For each of 7 sulfur-doped crystals that contain tellurium, the file records the gap between filled and empty levels and change in volume per atom as calculated with LDA using CP2K.

```
crystal      crystal structure                     defect  gap between filled and empty levels (eV)  change in volume (%)
GeBi2Te4                  R-3m  S-doped, cell of 28 atoms                                      0.42                -1.470
GeSb2Te2Se2                R3m  S-doped, cell of 28 atoms                                      0.34                -0.641
GeBi4Te7                 P-3m1  S-doped, cell of 36 atoms                                      0.30                -1.115
ZnCu2SiTe4               I-42m  S-doped, cell of 32 atoms                                      0.19                -2.405
Bi2Sb2Te5Se                 Cm  S-doped, cell of 30 atoms                                      0.14                -1.274
Sb4Te5Se                   R3m  S-doped, cell of 40 atoms                                      0.09                -0.449
BiTe                     P-3m1  S-doped, cell of 36 atoms                                      0.05                -1.136
```

S-doped GeBi2Te4 has the largest gap between filled and empty levels of all entries, at 0.42 eV. At the other end is S-doped BiTe, with 0.05 eV. The gap between filled and empty levels of a crystal here gives little indication of its change in volume per atom. Of the crystals in the table, 3 contain germanium. Their mean gap between filled and empty levels is 0.35 eV, whereas the others average 0.12 eV.